Using vdW-DF-C09 in SIESTA, the mean nearest-neighbour distance and minimum direct gap were calculated for 8 crystals that contain gallium, and the results are tabulated below.

| crystal | mean nearest-neighbour distance (Å) | minimum direct gap (eV) |
|---|---|---|
| Ga2TeSe (P6_3mc) | 2.52 | 0.3 |
| GaIn2AsP2 (I-4m2) | 2.50 | 0.4 |
| GaAlAs2 (R3m) | 2.47 | 0.8 |
| GaHO2 (R-3m) | 1.99 | 0.9 |
| AlGa3As2P2 (Cm) | 2.40 | 1.2 |
| Ga2O3 (P3_121) | 1.83 | 1.4 |
| AlGa5N6 (Cm) | 1.94 | 2.2 |
| MgAlGaO4 (R3m) | 1.94 | 2.8 |

The largest mean nearest-neighbour distance belongs to Ga2TeSe and the smallest mean nearest-neighbour distance to Ga2O3. As a tendency, a larger minimum direct gap goes with a smaller mean nearest-neighbour distance. For MgAlGaO4 and Ga2O3 the order is different: MgAlGaO4 has the larger minimum direct gap (2.8 eV versus 1.4 eV), while its mean nearest-neighbour distance (1.94 Å) is larger than that of Ga2O3 (1.83 Å).